Table of formation energy, net spin moment per atom and volume per atom for crystals that contain iron

Listed below are 12 crystals that contain iron. For each, the formation energy, net spin moment per atom and volume per atom were obtained by calculation with PBE in VASP 6.6.1.

| crystal | structure | formation energy (eV/atom) | net moment per atom (μB) | volume per atom (Å³) |
|---|---|---|---|---|
| LuAl2FeO6 | R32 | −2.613 | 0.50 | 9.8 |
| Fe4NiPdPt2B4 | Amm2 | −0.127 | 0.73 | 10.4 |
| LaFe4B4 | P4_2/n | −0.421 | 0.04 | 10.7 |
| Cr6Fe6B | Fd-3m | 0.134 | 0.29 | 10.9 |
| Li4FeF7 | F-43m | −2.705 | 0.42 | 12.3 |
| LuCr2Fe10 | Immm | −0.014 | 1.31 | 12.4 |
| Sr3FeWO7 | I4mm | −2.387 | 0.32 | 13.9 |
| YCr2Fe4Ge6 | Cmcm | −0.248 | 0.69 | 14.3 |
| Nb2FeCoS2 | Pm | −0.413 | 0.52 | 15.0 |
| Ta3Fe | Fm-3m | 0.024 | 0.08 | 16.2 |
| FeNiSn2 | P6/mmm | −0.114 | 0.48 | 17.8 |
| FeRe3As10 | P-1 | −0.027 | 0.06 | 18.4 |

Of all crystals listed, LuCr2Fe10 has the largest net spin moment per atom (1.31 μB) and LaFe4B4 the smallest (0.04 μB). Within this table, the net spin moment per atom and the volume per atom show no clear relation. A mean net spin moment per atom of 0.76 μB is found for the 3 crystals that contain chromium, and one of 0.35 μB for the rest.

Calculations of this kind do not establish whether all of these crystals can be made. Some of them exist only on paper.